Crystals of space group Cm: volume per atom, density and density of states near the Fermi level

The table lists volume per atom, density and density of states near the Fermi level for 17 crystals of space group Cm, calculated with LDA in SIESTA. Mean atomic masses come from the chemical formulas, not from the calculations.

| crystal | mean atomic mass (u) | volume per atom (Å³) | density (g/cm³) | DOS within 0.2 eV of the Fermi level (states/eV per atom) |
|---|---|---|---|---|
| InBSbN | 65 | 17.495 | 6.2 | 0.32 |
| InB4Sb5 | 77 | 20.286 | 6.3 | 0.10 |
| CoMoSe2S2 | 63 | 17.260 | 6.0 | 0.62 |
| Al2Ga2AsN3 | 39 | 13.217 | 4.9 | 0.08 |
| Al4AsN3 | 28 | 12.789 | 3.6 | 0.05 |
| HfSi3Ge2C2 | 54 | 14.322 | 6.3 | 0.13 |
| TiWTe4 | 124 | 24.750 | 8.3 | 0.67 |
| Al2Ga2PN3 | 33 | 12.729 | 4.3 | 0.03 |
| TaW2CN2 | 98 | 10.140 | 16.1 | 0.29 |
| W3Si4Ge2 | 90 | 13.682 | 10.9 | 0.13 |
| ReMoTe4 | 132 | 24.837 | 8.8 | 0.39 |
| ReMoSe4 | 100 | 19.600 | 8.4 | 0.39 |
| HfSnSe2S2 | 87 | 23.059 | 6.2 | 0.24 |
| Al2Ga2SbN3 | 45 | 16.301 | 4.5 | 0.17 |
| Pt2Se3S | 110 | 18.846 | 9.7 | 0.21 |
| In2Ag2Si | 95 | 18.811 | 8.4 | 0.36 |
| Y2C2IBr | 68 | 21.532 | 5.3 | 0.27 |

Crystals with a higher mean atomic mass tend to have a higher density of states near the Fermi level. An exception: Pt2Se3S has a higher mean atomic mass than CoMoSe2S2 (110 u against 63 u), yet its density of states near the Fermi level is lower (0.21 states/eV per atom against 0.62 states/eV per atom). Likewise, W3Si4Ge2 has a higher mean atomic mass than InBSbN (90 u vs. 65 u), while its density of states near the Fermi level is lower (0.13 states/eV per atom vs. 0.32 states/eV per atom). Going down the group in Al2Ga2PN3 0.03 states/eV per atom, Al2Ga2AsN3 0.08 states/eV per atom, Al2Ga2SbN3 0.17 states/eV per atom, each substitution increases the density of states near the Fermi level. No crystal in the table exceeds TiWTe4 in density of states near the Fermi level (0.67 states/eV per atom), and none falls below Al2Ga2PN3 (0.03 states/eV per atom). If the table is split, the 3 crystals that contain molybdenum come to a mean density of states near the Fermi level of 0.47 states/eV per atom, the rest to 0.22 states/eV per atom.